The effective electron mass and static permittivity of crystals that contain sodium as calculated

The effective electron mass and static permittivity shown in the table for 8 crystals that contain sodium are not measured but computed, using PBE as implemented in the unnamed code.

| crystal | structure | electron mass (mₑ) | static relative permittivity |
|---|---|---|---|
| K4Na2Al2As3P | Cm | 0.163 | 12.21 |
| Na2CuAgI4 | P-42m | 0.264 | 5.77 |
| NaLuSeS | I4_1md | 0.373 | 22.38 |
| NaAlO2 | R-3m | 0.385 | 8.97 |
| Na3PSe2S2 | Fmm2 | 0.653 | 11.53 |
| Na2MgC2O6 | R-3 | 1.173 | 8.02 |
| NaNO3 | R-3c | 2.273 | 5.63 |
| Na3VO4 | I-42m | 2.341 | 5.55 |

- As a tendency, the crystals whose effective electron mass is larger show a lower static permittivity, even if a few do not fit.
- Na3PSe2S2 and Na2CuAgI4 run against this tendency. Na3PSe2S2 has the larger effective electron mass (0.653 mₑ against 0.264 mₑ), while its static permittivity of 11.53 is higher than the 5.77 of Na2CuAgI4.
- Of all the crystals in the table, NaLuSeS has the highest static permittivity, at 22.38, whereas Na3VO4 has the lowest static permittivity, at 5.55.
- Grouping the table in two, the 4 crystals that contain oxygen reach a mean static permittivity of 7.04, and the other crystals one of 12.97.